This table gives calculated values of the minimum direct gaps for 9 crystals that contain lithium, obtained with r2SCAN0 in VASP. All calculations used structures previously relaxed with PBEsol. Unlike the calculated properties, the mean atomic mass requires nothing beyond the formula.

| crystal | minimum direct gap (eV) | mean atomic mass (u) |
|---|---|---|
| LiAlO2 (Pna2_1) | 8.22 | 16.48 |
| LiTaO3 (R3c) | 6.39 | 47.18 |
| Li2NbVO6 (Amm2) | 4.90 | 25.37 |
| Li3As (Fm-3m) | 4.32 | 23.94 |
| Li2NbSbO6 (Amm2) | 4.28 | 32.45 |
| NaLi2Sb (Heusler) | 3.67 | 39.66 |
| Li2NbBiO6 (Amm2) | 2.99 | 41.18 |
| Li3Bi (Fm-3m) | 2.68 | 57.45 |
| CaLiGaAs2 (P3m1) | 1.14 | 53.32 |

The minimum direct gap is largest for LiAlO2 (8.22 eV) and smallest for CaLiGaAs2 (1.14 eV). As a rule, a larger minimum direct gap goes with a lower mean atomic mass, though not in every case. The tendency does not hold for LiTaO3 and Li2NbSbO6. The minimum direct gap of LiTaO3, 6.39 eV, is larger than that of Li2NbSbO6, 4.28 eV, but its mean atomic mass, 47.18 u, is higher than the 32.45 u of Li2NbSbO6. Averaged over the 5 crystals that contain oxygen, the minimum direct gap is 5.36 eV, compared with 2.95 eV for the rest.